### Films with (100) faces: calculated density of states near the Fermi level, mean nearest-neighbour distance and surface energy

The table below summarises the density of states near the Fermi level, mean nearest-neighbour distance and surface energy of 13 films with (100) faces. All values were obtained from r2SCAN calculations performed in VASP.

<table>
<tr><th>crystal</th><th>crystal structure</th><th>film</th><th>DOS within 0.2 eV of the Fermi level (states/eV per atom)</th><th>mean nearest-neighbour distance (Å)</th><th>surface energy (J/m²)</th></tr>
<tr><td>TiWO4(100)</td><td>Pmn2_1</td><td>7.1 Å</td><td>0.4</td><td>1.881</td><td>1.603</td></tr>
<tr><td>Si7C(100)</td><td>C2/m</td><td>3.7 Å</td><td>0.4</td><td>2.147</td><td>0.540</td></tr>
<tr><td>NiIrSi2(100)</td><td>Pmn2_1</td><td>5.2 Å</td><td>0.4</td><td>2.288</td><td>2.100</td></tr>
<tr><td>NiPtSi2(100)</td><td>Pmn2_1</td><td>5.2 Å</td><td>0.4</td><td>2.285</td><td>1.710</td></tr>
<tr><td>NiCu5(100)</td><td>C2/m</td><td>8.2 Å</td><td>0.4</td><td>2.478</td><td>1.634</td></tr>
<tr><td>W2MoSi6(100)</td><td>Fmmm</td><td>9.1 Å</td><td>0.4</td><td>2.520</td><td>2.378</td></tr>
<tr><td>KNi2Sb2P2(100)</td><td>Immm</td><td>15.7 Å</td><td>0.5</td><td>2.439</td><td>0.849</td></tr>
<tr><td>RuO2(100)</td><td>rutile</td><td>8.9 Å</td><td>0.5</td><td>1.915</td><td>1.738</td></tr>
<tr><td>V3B2(100)</td><td>P4/mbm</td><td>8.5 Å</td><td>0.6</td><td>2.030</td><td>4.152</td></tr>
<tr><td>HfVSi(100)</td><td>P4/nmm</td><td>9.1 Å</td><td>0.8</td><td>2.568</td><td>2.796</td></tr>
<tr><td>RuRe3(100)</td><td>Imm2</td><td>4.1 Å</td><td>0.8</td><td>2.500</td><td>3.491</td></tr>
<tr><td>AlWMo(100)</td><td>I4mm</td><td>4.8 Å</td><td>0.9</td><td>2.573</td><td>3.090</td></tr>
<tr><td>W5Mo(100)</td><td>C2/m</td><td>4.7 Å</td><td>1.5</td><td>2.621</td><td>4.517</td></tr>
</table>

W5Mo(100) shows the highest surface energy of the set (4.517 J/m²). At the other end lies Si7C(100), with 0.540 J/m². In broad terms, the surface energy tends to be higher where the density of states near the Fermi level is higher. One exception is KNi2Sb2P2(100) relative to NiIrSi2(100). The density of states near the Fermi level is 0.5 states/eV per atom for KNi2Sb2P2(100) and 0.4 states/eV per atom for NiIrSi2(100), but the surface energy of KNi2Sb2P2(100), 0.849 J/m², is lower than the 2.100 J/m² of NiIrSi2(100). Another deviation concerns RuO2(100) and W2MoSi6(100). Although the density of states near the Fermi level of RuO2(100) is higher (0.5 states/eV per atom versus 0.4 states/eV per atom), its surface energy is lower (1.738 J/m² versus 2.378 J/m²). The mean surface energy is 3.328 J/m² for the 3 crystals that contain molybdenum and 2.061 J/m² for all others.